This table gives calculated values of net spin moments per atom for 9 crystals of two elements. The calculations were done with r2SCAN in VASP 6.6.1. Note for beginners: the structures were not relaxed with the same method. That step was done beforehand with PBEsol. The mean atomic mass is fixed by the formula alone, so it does not depend on the calculations.

\begin{tabular}{lrr}
\hline
crystal & net moment per atom (μB) & mean atomic mass (u) \\
\hline
MnO (Cmc2\_1) & 0.00 & 35.5 \\
Ti2Cu3 (P4/nmm) & 0.08 & 57.3 \\
Co3O4 (Fd-3m) & 0.43 & 34.4 \\
FeGe (P2\_13) & 0.75 & 64.2 \\
NbCo2 (P6\_3/mmc) & 1.04 & 70.3 \\
CoRh (Fd-3m) & 1.25 & 80.9 \\
Co6Ir (Cmcm) & 1.72 & 78.0 \\
FeCo5 (Cm) & 1.86 & 58.4 \\
Gd2O3 (C2/m) & 2.80 & 72.5 \\
\hline
\end{tabular}

Broadly speaking, where the net spin moment per atom is larger, the mean atomic mass is higher as well. Compared with NbCo2, FeCo5 has the larger net spin moment per atom (1.86 μB against 1.04 μB), yet its mean atomic mass of 58.4 u is lower than the 70.3 u of NbCo2. Of the crystals in the table, Gd2O3 has the largest net spin moment per atom, at 2.80 μB, and MnO has the smallest, at 0.00 μB.